## Computed values for crystals that contain yttrium: volume per atom and density

Below, the volume per atom and density of 10 crystals that contain yttrium are shown. These values were obtained from PBEsol calculations in VASP. Unlike the other columns, the mean atomic mass is taken from the formula. No calculation is needed for it.

| crystal | structure | volume per atom (Å³) | density (g/cm³) | mean atomic mass (u) |
|---|---|---|---|---|
| YAl7N8 | P4/mmm | 9.3 | 4.35 | 24 |
| YNbB4 | Pmmm | 10.2 | 6.10 | 38 |
| YSc6Ga3N10 | Pm | 11.1 | 5.29 | 35 |
| YInBN3 | C2/m | 12.3 | 5.76 | 43 |
| Y2GeO4 | I4/mmm | 13.1 | 5.72 | 45 |
| LaY2N3 | P-3m1 | 15.5 | 6.41 | 60 |
| YSe | Immm | 23.0 | 6.05 | 84 |
| ErYCdAg | F-43m | 24.0 | 8.23 | 119 |
| YGaP2 | P-4m2 | 25.0 | 3.66 | 55 |
| Cs2KYCl6 | Fm-3m | 34.1 | 2.96 | 61 |

The volume per atom ranges from 9.3 Å³ for YAl7N8 to 34.1 Å³ for Cs2KYCl6. The volume per atom and the mean atomic mass tend to rise together. A larger volume per atom is mostly found with a higher mean atomic mass.

YGaP2 is an exception. Its volume per atom is larger than that of YSe (25.0 Å³ against 23.0 Å³). Yet its mean atomic mass, 55 u, is lower than that of YSe, 84 u. The tendency is likewise broken by Cs2KYCl6 and ErYCdAg. For Cs2KYCl6, a volume per atom of 34.1 Å³ is obtained. For ErYCdAg, 24.0 Å³ is obtained. So Cs2KYCl6 has the larger volume per atom. Its mean atomic mass of 61 u is still lower than that of ErYCdAg (119 u).